### The lattice parameter a, entropy at 298 K and density of crystals of space group P4/mmm that contain oxygen

Listed below are 6 crystals of space group P4/mmm that contain oxygen with their lattice parameter a, entropy at 298 K and density, each worked out in UPET 0.3.1 with PET-OMAD-S.

| crystal | a (Å) | entropy at 298 K (J/(K·mol of atoms)) | density (g/cm³) |
|---|---|---|---|
| MgZnO2 | 3.00 | 18.7 | 5.290 |
| MgCdO2 | 3.20 | 24.6 | 6.062 |
| CaCdO2 | 3.35 | 24.9 | 5.798 |
| SrCuO2 | 3.88 | 24.9 | 5.880 |
| LuBi2ClO4 | 3.83 | 27.0 | 8.791 |
| LuBi2BrO4 | 3.84 | 28.7 | 9.057 |

- A higher density mostly goes with a higher entropy at 298 K here, although the trend is not strict.
- Not every crystal fits, though. MgCdO2 has a higher density than CaCdO2 (6.062 g/cm³ against 5.798 g/cm³), yet a lower entropy at 298 K (24.6 J/(K·mol of atoms) against 24.9 J/(K·mol of atoms)).
- The entropy at 298 K ranges from 18.7 J/(K·mol of atoms) for MgZnO2 up to 28.7 J/(K·mol of atoms) for LuBi2BrO4.